Below are distance to the site's neighbours and maximum gap near the Fermi level of 14 point defects in crystals that contain oxygen. They come from r2SCAN calculations run in VASP.

| crystal | crystal structure | defect | mean distance to neighbours (Å) | max. gap near the Fermi level (eV) |
|---|---|---|---|---|
| WO3 | P6/mmm | 11.1% Ag | 1.966 | 0.356 |
| SrBi2O6 | P-31m | P-doped, cell of 27 atoms | 2.152 | 0.564 |
| ZnO | R3m | 6.25% N | 1.937 | 0.979 |
| MgZnCdO3 | P2_1/m | Ga-doped, cell of 24 atoms | 2.139 | 1.438 |
| TiMnO3 | R-3 | In-doped, cell of 40 atoms | 2.163 | 1.501 |
| Mg3ZnO4 | Cm | 6.25% F | 2.192 | 2.513 |
| YCuO2 | R-3m | Hf-doped, cell of 28 atoms | 2.101 | 2.774 |
| TiO2 | Pnma | 25% Sb | 2.022 | 2.778 |
| CaV2O6 | C2/m | Ta-doped, cell of 27 atoms | 1.936 | 3.025 |
| NaHO | P2_1/m | Sr-doped, cell of 48 atoms | 2.665 | 3.156 |
| KNO3 | R3m | Na-doped, cell of 35 atoms | 2.674 | 3.462 |
| ZrO2 | P4_2/nmc | Na-doped, cell of 24 atoms | 2.383 | 3.820 |
| Zr3HfO8 | P-42m | 8.33% Y | 2.234 | 4.657 |
| K2CaC2O6 | R-3m | 12.5% Sr | 2.717 | 4.741 |

Sorting by the distance to the site's neighbours roughly sorts the crystals by the maximum gap near the Fermi level as well, in the same direction. The tendency does not hold for P-doped SrBi2O6 and Ta-doped CaV2O6. P-doped SrBi2O6 has a larger distance to the site's neighbours (2.152 Å vs. 1.936 Å). Its maximum gap near the Fermi level is nonetheless smaller (0.564 eV vs. 3.025 eV).

In-doped TiMnO3 and TiO2 with 25% Sb are another exception. In-doped TiMnO3 has the larger distance to the site's neighbours, at 2.163 Å against 2.022 Å. Yet its maximum gap near the Fermi level is smaller, at 1.501 eV against 2.778 eV. The distance to the site's neighbours ranges from 1.936 Å for Ta-doped CaV2O6 to 2.717 Å for K2CaC2O6 with 12.5% Sr. The distance to the site's neighbours hardly separates ZnO with 6.25% N (1.937 Å) from Ta-doped CaV2O6 (1.936 Å). The maximum gap near the Fermi level does, at 0.979 eV and 3.025 eV.